# Table of mean nearest-neighbour distance and product of resistivity and mean free path, crystals of space group P3m1

The table lists 9 crystals of space group P3m1 with their mean nearest-neighbour distance and product of resistivity and mean free path, calculated with PBEsol in the unnamed plane-wave code. It is not shown by these calculations that all of the crystals can be made. Some exist only on paper.

| crystal | mean nearest-neighbour distance (Å) | resistivity × mean free path (×10⁻¹⁶ Ω m²) |
|---|---|---|
| ZrWSi | 2.539 | 14.672 |
| CuRh | 2.561 | 7.090 |
| InAgAuPd | 2.693 | 12.832 |
| MoSi2C3 | 1.906 | 27.967 |
| Hf2TaC2N | 2.234 | 11.590 |
| TiWC | 2.103 | 43.780 |
| Ag2AuSb | 2.882 | 9.420 |
| AlWCO | 1.912 | 14.553 |
| TaVSi | 2.501 | 12.941 |

Of all entries, the product of resistivity and mean free path is largest for TiWC, at 43.780 ×10⁻¹⁶ Ω m², and smallest for CuRh, at 7.090 ×10⁻¹⁶ Ω m². A tendency is seen for the mean nearest-neighbour distance to be smaller in crystals whose product of resistivity and mean free path is larger. An exception is ZrWSi: its product of resistivity and mean free path is larger than that of Hf2TaC2N (14.672 ×10⁻¹⁶ Ω m² against 11.590 ×10⁻¹⁶ Ω m²), yet its mean nearest-neighbour distance is larger (2.539 Å against 2.234 Å). Averaged over the 4 crystals that contain carbon, the product of resistivity and mean free path is 24.473 ×10⁻¹⁶ Ω m². Over the remaining crystals it is 11.391 ×10⁻¹⁶ Ω m².